## Calculated maximum zone-centre phonon frequency without LO shift, Young's modulus and mean nearest-neighbour distance for crystals that contain tin

For 12 crystals that contain tin, maximum zone-centre phonon frequency without LO shift, Young's modulus and mean nearest-neighbour distance were computed at the PET-OMat-S level with UPET, as listed below. Mean atomic mass comes from the formula, not from the calculations.

```
crystal   structure  max. phonon at Γ, no LO shift (cm⁻¹)  Young's modulus (GPa)  mean atomic mass (u)  mean nearest-neighbour distance (Å)
Al4Sn          R-3m                                 310.7                  22.28                    45                                2.871
Mg3Sn      P6_3/mmc                                 239.8                  38.20                    48                                3.173
CdSnS2         R-3m                                 220.1                  59.51                    74                                2.813
Cd6SnSe7     I4/mmm                                 145.8                  70.83                    96                                2.851
AuPd5Sn2       Amm2                                 182.4                  86.90                   121                                2.822
Si2GeSn       P-4m2                                 363.4                  99.65                    62                                2.498
LaFe3Sn2     P6/mmm                                 257.8                 119.06                    91                                2.760
ZrHfSn        P-62m                                 218.0                 131.00                   129                                2.926
Si9Sn           I-4                                 491.9                 131.73                    37                                2.389
Ir3RuSn4         R3                                 194.2                 135.33                   144                                2.753
Mn2NiSn        Ama2                                 271.1                 154.98                    72                                2.545
HfNi4Sn       F-43m                                 350.1                 158.66                    89                                2.575
```

The maximum zone-centre phonon frequency without LO shift is highest for Si9Sn at 491.9 cm⁻¹ and lowest for Cd6SnSe7 at 145.8 cm⁻¹. The maximum zone-centre phonon frequency without LO shift and the mean atomic mass tend to move in opposite directions across the table.

Counterexample: HfNi4Sn, maximum zone-centre phonon frequency without LO shift 350.1 cm⁻¹, mean atomic mass 89 u, against Mg3Sn, maximum zone-centre phonon frequency without LO shift 239.8 cm⁻¹, mean atomic mass 48 u. The maximum zone-centre phonon frequency without LO shift is higher for HfNi4Sn, the mean atomic mass higher. Likewise, Si2GeSn has a higher maximum zone-centre phonon frequency without LO shift than Al4Sn, with 363.4 cm⁻¹ against 310.7 cm⁻¹, but a higher mean atomic mass, with 62 u against 45 u. Similar maximum zone-centre phonon frequency without LO shift does not mean similar mean atomic mass: CdSnS2 and ZrHfSn have 220.1 cm⁻¹ and 218.0 cm⁻¹, yet 74 u and 129 u.